### The minimum direct gaps of crystals of space group P3m1 that contain sulfur

Using VASP 6.6.1 at the LAK level, the minimum direct gaps were worked out for 13 crystals of space group P3m1 that contain sulfur, as the table shows. The structures used here had first been relaxed with PBE. Unlike the other columns, the mean atomic mass required no calculation beyond the formula.

| crystal | mean atomic mass (u) | minimum direct gap (eV) |
|---|---|---|
| SnPb2Se2S | 121 | 0.686 |
| Cd3Hg3Se5S | 114 | 0.193 |
| SnPb2SeS2 | 113 | 0.692 |
| GePb2SeS2 | 105 | 0.975 |
| ZnPb2SeS2 | 104 | 1.449 |
| MgPb2SeS2 | 97 | 1.545 |
| LaBiS3 | 89 | 2.224 |
| Zn3Cd3Se5S | 80 | 1.511 |
| LaAgSO | 74 | 0.328 |
| Mg3Cd3Se5S | 70 | 1.924 |
| Zn6Se5S | 68 | 2.231 |
| MgCdS2 | 50 | 2.779 |
| Mg6Se5S | 48 | 3.685 |

The largest minimum direct gap belonged to Mg6Se5S (3.685 eV), the smallest to Cd3Hg3Se5S (0.193 eV). Where the minimum direct gap was larger, the mean atomic mass was usually lower. The tendency did not hold for ZnPb2SeS2 and LaAgSO. Although ZnPb2SeS2 had the larger minimum direct gap, 1.449 eV against 0.328 eV, its mean atomic mass was higher (104 u against 74 u).